### Fermi velocity and density of states near the Fermi level across a set of crystals of two elements

For 9 crystals of two elements, the table gives the Fermi velocity and density of states near the Fermi level obtained from r2SCAN+SOC calculations in VASP. Relaxation of the crystal structures had been done beforehand with PBE. The column of mean atomic mass needs no calculation, since it follows from the formula.

```
crystal            mean Fermi velocity (×10⁵ m/s)  mean atomic mass (u)  DOS within 0.2 eV of the Fermi level (states/eV per atom)
WC (zinc blende)                            3.961                    98                                                        0.5
HfN (zinc blende)                           7.717                    96                                                        0.3
HfN (wurtzite)                              3.891                    96                                                        0.7
HfN (rock salt)                            10.890                    96                                                        0.3
HfN (WC type)                               3.474                    96                                                        0.7
GeSn (Fmmm)                                 9.348                    96                                                        0.4
NbN (zinc blende)                           3.801                    53                                                        0.7
NbN (NiAs type)                             4.542                    53                                                        0.2
NbN (rock salt)                             8.595                    53                                                        0.4
```

Where the Fermi velocity is higher, the density of states near the Fermi level is usually lower. An exception is GeSn against NbN (NiAs type): GeSn has the higher Fermi velocity of the two (9.348 ×10⁵ m/s against 4.542 ×10⁵ m/s), yet its density of states near the Fermi level of 0.4 states/eV per atom is higher than that of NbN (NiAs type) (0.2 states/eV per atom). The Fermi velocity ranges from 3.474 ×10⁵ m/s for HfN (WC type) to 10.890 ×10⁵ m/s for HfN (rock salt).